This table covers 7 crystals of space group R3m. Listed are band gaps, calculated at the PBEsol level with CP2K. The calculations used structures previously relaxed with rev-vdW-DF2. Mean atomic mass comes directly from the chemical formula, not from the calculations.

| crystal | mean atomic mass (u) | band gap (eV) |
|---|---|---|
| VGe2As | 67.78 | 0.000 |
| VGe2Sb | 79.49 | 0.000 |
| VGe2Bi | 101.30 | 0.000 |
| Bi2TeO2 | 115.51 | 0.180 |
| GeSb2Te2Se2 | 104.18 | 0.229 |
| Sb2TeO2 | 80.62 | 0.256 |
| ScSnBiTe4 | 126.15 | 0.430 |

The mean atomic mass of VGe2Sb is 79.49 u, close to 80.62 u for Sb2TeO2. Their band gap values, 0.000 eV and 0.256 eV, are clearly apart. Crystals with a higher mean atomic mass mostly have a larger band gap as well. An exception: Bi2TeO2 has a mean atomic mass of 115.51 u against 80.62 u for Sb2TeO2, so the higher value, but a band gap of 0.180 eV against 0.256 eV, which is smaller. The 3 crystals that contain vanadium have a mean band gap of 0.000 eV. The others average 0.274 eV.